Computed mean nearest-neighbour distance and Grüneisen parameter of crystals of space group P-4m2

Here you find 7 crystals of space group P-4m2. For each of them, the mean nearest-neighbour distance and Grüneisen parameter were calculated with PET-OMAD-S in UPET, and the table shows the results.

| crystal | mean nearest-neighbour distance (Å) | Grüneisen parameter at 300 K |
|---|---|---|
| SiSnC2 | 1.982 | 0.7 |
| Be2TeS | 2.220 | 1.2 |
| ZnBeSe2 | 2.294 | 0.8 |
| ZnCd3S4 | 2.454 | 0.6 |
| Ti2NiPtGe2 | 2.469 | 1.4 |
| MgHgS2 | 2.470 | 0.3 |
| Li2MgZnAs2 | 2.595 | 1.4 |

The Grüneisen parameter does not follow the mean nearest-neighbour distance in any clear way here. Compare ZnCd3S4 and Ti2NiPtGe2. Their mean nearest-neighbour distance is almost equal, at 2.454 Å and 2.469 Å, while the Grüneisen parameter is 0.6 for ZnCd3S4 and 1.4 for Ti2NiPtGe2.